We consider 9 crystals that contain phosphorus. Their shear modulus and formation energy were calculated with UPET at the PET-MAD-S 1.6 level and are listed below.

| crystal | structure | shear modulus (GPa) | formation energy (eV/atom) |
|---|---|---|---|
| RbMgInP2 | P-4m2 | 11 | -0.5615 |
| In3AsPN | Imm2 | 34 | -0.1513 |
| ScAl3Ga4P8 | Fmm2 | 35 | -0.6491 |
| Al7AsP6 | Cm | 47 | -0.7168 |
| MoP | I4_1md | 111 | -0.6608 |
| AlGaInP3 | Cm | 41 | -0.5331 |
| PtP2 | Pa-3 | 111 | -0.7924 |
| Al3InSb2P2 | Fmm2 | 31 | -0.3727 |
| Al4InSb2P3 | Cm | 34 | -0.4290 |

Of the crystals listed, In3AsPN has the highest formation energy, -0.1513 eV/atom, and PtP2 the lowest, -0.7924 eV/atom. As the formation energy increases, the shear modulus mostly decreases. Compare In3AsPN with RbMgInP2. The formation energy is higher for In3AsPN (-0.1513 eV/atom, against -0.5615 eV/atom), while the shear modulus of In3AsPN is higher (34 GPa, against 11 GPa). Although the formation energy is almost equal for ScAl3Ga4P8 (-0.6491 eV/atom) and MoP (-0.6608 eV/atom), the shear modulus differs markedly, at 35 GPa against 111 GPa.